### Data on single layers: electron affinity, minimum direct gap, mean nearest-neighbour distance and ionisation energy

Calculations with RPBE in SIESTA gave the electron affinity, minimum direct gap, mean nearest-neighbour distance and ionisation energy listed here for 17 single layers.

```
crystal,electron affinity (eV),minimum direct gap (eV),mean nearest-neighbour distance (Å),ionisation energy (eV)
BSb,3.97,0.423,2.179,4.393
Zr2Se3S,4.99,0.695,2.654,5.670
Bi2As4Te3Se6,4.88,0.792,2.786,5.585
BAs,3.97,0.855,1.985,4.823
Sn2Se3S,5.17,0.941,2.718,6.033
BP,4.10,0.956,1.882,5.058
MoTe2,3.83,0.960,2.780,4.792
Bi2Sb4Te3Se6,4.86,1.045,2.951,5.600
SnSe2,5.18,1.153,2.795,6.035
SnSe,3.20,1.290,2.929,4.224
SnS,3.17,1.414,2.786,4.375
PtSe2,4.22,1.542,2.573,5.554
HfSe2,4.78,1.567,2.717,5.585
CdPb3O4,1.60,2.413,2.304,3.865
SnO,1.90,2.917,2.303,4.821
CdF2,4.64,3.991,2.314,8.610
BN,1.29,4.541,1.461,5.831
```

The highest ionisation energy in the table belongs to CdF2, at 8.610 eV, and the lowest to CdPb3O4, at 3.865 eV. Where the electron affinity is larger, the ionisation energy is mostly higher too. Compare BSb and BN: the electron affinity is 3.97 eV for BSb and 1.29 eV for BN, while the ionisation energy is 4.393 eV and 5.831 eV. So the crystal with the larger electron affinity here has the lower ionisation energy.